For 9 films with (010) faces, the table gives the band gap and ionisation energy as calculated with vdW-DF-cx in SIESTA. We take the structures from an earlier relaxation with PBE.

```
crystal         crystal structure    film  band gap (eV)  ionisation energy (eV)
Sc5InN6(010)                 Cmmm  20.5 Å          0.336                    3.82
Ga2SbAs(010)               Pmc2_1   7.3 Å          0.445                    4.44
GaIn3Sb4(010)                  Cm   9.2 Å          0.712                    4.52
Ta2O5(010)                   Cmmm  19.7 Å          0.825                    5.53
RbKLa2Te4(010)               C2/m   7.1 Å          1.137                    3.87
MgZn4CdO6(010)                 Cm  15.1 Å          1.234                    6.35
TaAlN2O(010)                   Cc  12.2 Å          1.405                    4.99
Cd5Se2S3(010)                  Cm   8.5 Å          1.670                    5.85
Si2N2O(010)                Cmc2_1  11.1 Å          2.972                    6.64
```

Of all crystals in the table, Si2N2O(010) has the largest band gap (2.972 eV) and Sc5InN6(010) the smallest (0.336 eV). Crystals with a higher ionisation energy mostly have a larger band gap as well.

Compare GaIn3Sb4(010) with RbKLa2Te4(010): GaIn3Sb4(010) has the higher ionisation energy, 4.52 eV against 3.87 eV, while its band gap of 0.712 eV is smaller than the 1.137 eV of RbKLa2Te4(010). A mean band gap of 1.609 eV holds for the 4 crystals that contain oxygen, against 0.860 eV for the remaining ones.